# Calculated values of electronic permittivity, formation energy and mean nearest-neighbour distance for crystals of space group P4/mmm

The table lists 7 crystals of space group P4/mmm together with their electronic permittivity, formation energy and mean nearest-neighbour distance, calculated with PBEsol in VASP. Not all of these crystals are necessarily accessible in practice. Calculations of this kind do not settle the question, and some of the crystals exist only on paper.

```json
[
  {"crystal": "CeHfO4", "electronic relative permittivity": 6.669, "formation energy (eV/atom)": -3.5280, "mean nearest-neighbour distance (Å)": 2.2259},
  {"crystal": "Cs2PdBr4", "electronic relative permittivity": 3.000, "formation energy (eV/atom)": -1.3383, "mean nearest-neighbour distance (Å)": 2.7823},
  {"crystal": "Rb2MgZnF6", "electronic relative permittivity": 2.375, "formation energy (eV/atom)": -2.9211, "mean nearest-neighbour distance (Å)": 2.2023},
  {"crystal": "BaNa4S2I2", "electronic relative permittivity": 3.552, "formation energy (eV/atom)": -1.3204, "mean nearest-neighbour distance (Å)": 2.8721},
  {"crystal": "KAgBr2", "electronic relative permittivity": 4.398, "formation energy (eV/atom)": -1.0119, "mean nearest-neighbour distance (Å)": 3.0266},
  {"crystal": "SrZrSeO2", "electronic relative permittivity": 6.206, "formation energy (eV/atom)": -2.6026, "mean nearest-neighbour distance (Å)": 2.3760},
  {"crystal": "Ba2HfPbO6", "electronic relative permittivity": 5.309, "formation energy (eV/atom)": -2.6350, "mean nearest-neighbour distance (Å)": 2.2599}
]
```

The formation energy and the mean nearest-neighbour distance tend to rise together across the table. Of Rb2MgZnF6 and CeHfO4, it is Rb2MgZnF6 that has the higher formation energy (-2.9211 eV/atom, against -3.5280 eV/atom for CeHfO4). Its mean nearest-neighbour distance, however, is smaller: 2.2023 Å against 2.2259 Å. The mean formation energy is -2.9219 eV/atom over the 3 crystals that contain oxygen and -1.6479 eV/atom over the remaining ones.